For 9 crystals that contain gallium, the bulk modulus, Debye temperature, volume per atom and Poisson's ratio were determined by calculation. The method was RPBE and the code was SIESTA 5.4.2. The densities reported here may be slightly low, since RPBE usually gives volumes somewhat larger than measured.

```
crystal	bulk modulus (GPa)	elastic Debye temperature (K)	volume per atom (Å³)	Poisson's ratio
GaAs (zinc blende)	60.49	327.40	25.15	0.226
GaAs (wurtzite)	56.32	319.79	25.03	0.221
GaAs (Pa-3)	52.43	313.80	23.29	0.206
GaP (wurtzite)	71.42	415.58	21.78	0.228
GaAs (rock salt)	64.11	224.95	20.63	0.360
Sc3GaC (Pm-3m)	93.73	569.71	18.50	0.160
GaInCu2O4 (P-3m1)	111.22	332.87	13.42	0.368
ScGaCu2O4 (P-3m1)	124.87	427.40	12.71	0.341
GaN (wurtzite)	151.44	583.43	12.18	0.242
```

A larger volume per atom is, for the most part, accompanied by a lower bulk modulus. GaAs (zinc blende) and GaAs (Pa-3) run counter to this tendency. The volume per atom of GaAs (zinc blende) (25.15 Å³) exceeds that of GaAs (Pa-3) (23.29 Å³), whereas the bulk modulus of GaAs (zinc blende) (60.49 GPa) is higher than that of GaAs (Pa-3) (52.43 GPa). Along the series GaN 151.44 GPa, GaP 71.42 GPa, GaAs (wurtzite) 56.32 GPa, in which a single element is replaced by the one below it in its group, the bulk modulus decreases at every step.